For 9 crystals of three elements, I calculated the minimum direct gaps with HSEsol in VASP, and the results are in the table below. The crystal structures were relaxed with rVV10 before these calculations. As for the mean atomic mass, that is taken from the formula rather than calculated.

<table>
<tr><th>crystal</th><th>structure</th><th>minimum direct gap (eV)</th><th>mean atomic mass (u)</th></tr>
<tr><td>GeBi2Te4</td><td>R-3m</td><td>0.850</td><td>143</td></tr>
<tr><td>W2Te3Se</td><td>P3m1</td><td>1.174</td><td>138</td></tr>
<tr><td>WMoTe4</td><td>P-6m2</td><td>1.294</td><td>132</td></tr>
<tr><td>SnSb2Te4</td><td>R-3m</td><td>0.311</td><td>125</td></tr>
<tr><td>WMoSe4</td><td>P-6m2</td><td>1.701</td><td>99</td></tr>
<tr><td>Sc2Ge2Te5</td><td>P-3m1</td><td>1.150</td><td>97</td></tr>
<tr><td>H3CI</td><td>P2_1/c</td><td>4.382</td><td>28</td></tr>
<tr><td>H3CBr</td><td>P2_1/c</td><td>5.631</td><td>19</td></tr>
<tr><td>H3CCl</td><td>P2_1/c</td><td>6.757</td><td>10</td></tr>
</table>

In terms of minimum direct gap, the range runs from 0.311 eV for SnSb2Te4 up to 6.757 eV for H3CCl. Broadly speaking, a crystal with a larger minimum direct gap has a lower mean atomic mass, but the pattern is not strict. W2Te3Se doesn't follow this. Its minimum direct gap is larger than that of SnSb2Te4 (1.174 eV against 0.311 eV), yet its mean atomic mass, 138 u, is higher than the 125 u of SnSb2Te4. Another case is WMoTe4, which has a larger minimum direct gap than Sc2Ge2Te5 (1.294 eV vs. 1.150 eV) and still ends up with a higher mean atomic mass: 132 u, compared with 97 u for Sc2Ge2Te5. Each step down the group in H3CCl 6.757 eV, H3CBr 5.631 eV, H3CI 4.382 eV gives a lower value of the minimum direct gap. Averaged over the 3 crystals that contain carbon, the minimum direct gap comes to 5.590 eV. For the rest it is 1.080 eV.